## Crystals of four elements and their maximum atomic spin moment and density of states near the Fermi level

For 12 crystals of four elements, the maximum atomic spin moment and density of states near the Fermi level were calculated with PW91 using FLEUR and are given below. The structures used had been relaxed beforehand with PBEsol.

<table>
<tr><th>crystal</th><th>structure</th><th>max. spin moment of an atom (μB)</th><th>DOS within 0.2 eV of the Fermi level (states/eV per atom)</th></tr>
<tr><td>Sr2ZrOsO6</td><td>P4/mmm</td><td>0.1</td><td>0.331</td></tr>
<tr><td>ZrTi2VN4</td><td>P2/m</td><td>0.9</td><td>0.423</td></tr>
<tr><td>CoAg4PdSn2</td><td>Pm</td><td>1.1</td><td>0.568</td></tr>
<tr><td>V2SnPbH2</td><td>Pmm2</td><td>1.2</td><td>0.807</td></tr>
<tr><td>HfRuPb2O6</td><td>Fm-3m</td><td>1.2</td><td>0.283</td></tr>
<tr><td>Mn3GaCo3Ge</td><td>P4mm</td><td>2.2</td><td>0.825</td></tr>
<tr><td>Fe2CoCu3Pt2</td><td>Pmm2</td><td>2.9</td><td>0.700</td></tr>
<tr><td>Fe2CoNi3Pt2</td><td>Pmm2</td><td>2.9</td><td>0.626</td></tr>
<tr><td>FeCoNi5Pd</td><td>P4/mmm</td><td>3.0</td><td>1.314</td></tr>
<tr><td>FeNi5PdRe</td><td>P4/mmm</td><td>3.0</td><td>1.316</td></tr>
<tr><td>LuScMn2O6</td><td>P-3m1</td><td>3.2</td><td>0.130</td></tr>
<tr><td>MnAgPtSn</td><td>F-43m</td><td>3.8</td><td>0.378</td></tr>
</table>

The maximum atomic spin moment and the density of states near the Fermi level vary largely independently of each other in the table. A mean density of states near the Fermi level of 1.085 states/eV per atom is found for the 3 crystals that contain nickel. The others average 0.494 states/eV per atom.